Table of maximum gap near the Fermi level and maximum atomic spin moment for point defects in crystals that contain silicon

This table holds maximum gap near the Fermi level and maximum atomic spin moment for 7 point defects in crystals that contain silicon, each obtained from r2SCAN+D3(BJ) calculations run in the unnamed plane-wave code. The calculations used structures previously relaxed with PBEsol.

```
crystal     crystal structure                                      defect  max. gap near the Fermi level (eV)  max. spin moment of an atom (μB)
ThHfSi2O8               I-4m2                   P-doped, cell of 36 atoms                                1.72                             0.280
SiGeO4                 C222_1                  Sb-doped, cell of 24 atoms                                2.19                             0.229
SiGe3Sn2N8                 Cm  Sn vacancy (4-fold site), cell of 27 atoms                                0.40                             0.635
SiGeSn2O8                  P2                  In-doped, cell of 48 atoms                                2.60                             0.105
Mg2HfSiO6                  R3                  Sb-doped, cell of 40 atoms                                2.53                             0.155
Y2SiGeO7                   Cm                Si vacancy, cell of 54 atoms                                2.93                             1.091
Si2N2O                 Cmc2_1                 N vacancy, cell of 29 atoms                                1.85                             0.055
```

In this set, maximum gap near the Fermi level shows no clear dependence on maximum atomic spin moment. 4 entries contain germanium. Their maximum atomic spin moment averages 0.515 μB, compared with 0.163 μB for the others. Of all entries, the Si vacancy in Y2SiGeO7 reaches the largest maximum atomic spin moment (1.091 μB), while the N vacancy in Si2N2O has the smallest (0.055 μB).